## Calculated values: band gap and electron affinity of films that contain oxygen

This table gives calculated band gap and electron affinity for 7 films that contain oxygen. The calculations used PBEsol and were run in Quantum ESPRESSO 7.5.

| crystal | crystal structure | film | band gap (eV) | electron affinity (eV) |
|---|---|---|---|---|
| GeSnO4(100) | Pmn2_1 | 4.6 Å | 0.18 | 6.601 |
| Au2O3(010) | Fdd2 | 12.8 Å | 0.23 | 6.308 |
| Sr2PdO3(010) | Immm | 4.0 Å | 0.63 | 2.768 |
| LaAlO3(11-20) | R-3c | 10.7 Å | 3.75 | 2.559 |
| YScO3(11-20) | R3c | 11.1 Å | 3.71 | 2.210 |
| LaSO(110) | Cmce | 10.7 Å | 1.74 | 1.792 |
| Al2O3(0001) | – | 13 Å, Al at the surface | 4.91 | 1.683 |

A larger electron affinity tends to go with a smaller band gap, although the relation is not strict. Compared with LaSO(110), LaAlO3(11-20) has a larger electron affinity (2.559 eV versus 1.792 eV) but a larger band gap (3.75 eV versus 1.74 eV), contrary to the general pattern.